Table of elastic constant C33, elastic constant C13 and minimum optical phonon frequency for crystals that contain gallium

The table below lists the elastic constant C33, elastic constant C13 and minimum optical phonon frequency of 11 crystals that contain gallium. All values were calculated with PBE in GPAW.

| crystal | structure | C33 (GPa) | C13 (GPa) | min. optical phonon at Γ (cm⁻¹) |
|---|---|---|---|---|
| ScAlGaN3 | P3m1 | 488.94 | 90 | 142.6 |
| YScGaN3 | P3m1 | 365.13 | 92 | 100.7 |
| BaAlGa | P-6m2 | 60.23 | 15 | 81.5 |
| Ga2BP3 | P3m1 | 225.10 | 46 | 73.6 |
| AlGa2As3 | I-4m2 | 101.11 | 46 | 72.0 |
| Ga2AsP | R3m | 145.08 | 33 | 67.9 |
| AlGaBAs3 | P3m1 | 183.32 | 38 | 59.5 |
| Ga3SbS4 | I4/mmm | 92.19 | 40 | 59.2 |
| Cs2GaAgCl6 | P-3m1 | 29.87 | 1 | 35.2 |
| AlGaInSb3 | P3m1 | 84.75 | 23 | 34.7 |
| Ga2InBi3 | I-4m2 | 49.20 | 26 | 27.7 |

Of all crystals in the table, ScAlGaN3 has the highest minimum optical phonon frequency, at 142.6 cm⁻¹. The lowest minimum optical phonon frequency belongs to Ga2InBi3, at 27.7 cm⁻¹. As a rule, a higher minimum optical phonon frequency goes with a higher elastic constant C33, though the rule need not hold for every pair. BaAlGa and AlGaBAs3 form an exception. The minimum optical phonon frequency of BaAlGa (81.5 cm⁻¹) is higher than that of AlGaBAs3 (59.5 cm⁻¹). Even so, the elastic constant C33 of BaAlGa (60.23 GPa) is lower than that of AlGaBAs3 (183.32 GPa). Whether each of these crystals can actually be made is not settled by such calculations. Some are known only on paper.